**Crystals that contain beryllium compared by elastic constant C11 and transverse speed of sound**

Calculations with SevenNet-l3i5 in SevenNet 0.13.0 supplied the elastic constant C11 and transverse speed of sound for the 14 crystals that contain beryllium listed here. The column for mean atomic mass stands apart from the others, since it is obtained from the formula alone.

```
crystal             mean atomic mass (u)  C11 (GPa)  transverse speed of sound (km/s)
Be3CdTe4 (P-43m)                      81         64                              2.06
Be2Cd3Te5 (R3m)                       99         57                              1.65
Na2BeO2 (I4/mmm)                      17         79                              3.21
ZnBeS2 (I-42d)                        35        115                              3.39
BeCd2Se2S (I-4m2)                     71         83                              1.99
KBe2BCl2O3 (R32)                      21        157                              3.84
Be2Hg2SeS3 (P3m1)                     74         77                              1.90
MgBeGe2As4 (I-4)                      60         72                              2.13
NaBeAs (P6_3/mmc)                     36        132                              2.81
KBe2BH2O3 (R32)                       13        211                              4.50
BeSe (zinc blende)                    44        118                              3.18
MgBeSi2As4 (I-4)                      49         85                              2.57
LiBeCuIr (F-43m)                      68        235                              2.36
MgBePb2As4 (I-4)                      93         60                              1.44
```

There is a general tendency for the transverse speed of sound to be higher where the elastic constant C11 is higher. The trend fails for LiBeCuIr against ZnBeS2: LiBeCuIr leads in elastic constant C11 (235 GPa against 115 GPa), but its transverse speed of sound is lower (2.36 km/s against 3.39 km/s). The elastic constant C11 ranges from 57 GPa for Be2Cd3Te5 to 235 GPa for LiBeCuIr.